### Electron affinity, band gap, mean nearest-neighbour distance and surface energy for a set of films that contain phosphorus

Calculations with PBE in GPAW 26.7.0 gave the electron affinity, band gap, mean nearest-neighbour distance and surface energy of the 8 films that contain phosphorus in this table.

```
crystal          crystal structure    film  electron affinity (eV)  band gap (eV)  mean nearest-neighbour distance (Å)  surface energy (J/m²)
ZnSnAsP(11-20)                 R3m   8.3 Å                     4.5            0.4                                 2.47                  0.516
Al2AsP(11-20)                 P3m1   6.0 Å                     4.5            1.1                                 2.38                  0.754
AlP(110)               zinc blende  15.6 Å                     4.5            1.3                                 2.37                  0.900
Al2PN(11-20)                  P3m1   5.2 Å                     4.0            1.4                                 1.98                  0.676
Ga2AsP(11-20)                  R3m   7.8 Å                     4.0            1.2                                 2.40                  0.620
In2PN(11-20)                  P3m1   3.9 Å                     3.8            1.5                                 2.17                  0.352
Al2InP2N(11-20)               P3m1   3.7 Å                     3.6            2.1                                 2.13                  0.222
In2AsP(11-20)                  R3m   4.3 Å                     3.6            1.7                                 2.55                  0.406
```

Crystals with a larger electron affinity mostly have a smaller band gap. AlP(110) breaks this tendency: its electron affinity is larger than that of Ga2AsP(11-20) (4.5 eV against 4.0 eV), yet its band gap is larger (1.3 eV against 1.2 eV). Those that contain indium, 3 in all, average 1.8 eV in band gap. The remaining crystals average 1.1 eV. Of these, Al2InP2N(11-20) has the largest band gap (2.1 eV) and ZnSnAsP(11-20) the smallest band gap (0.4 eV).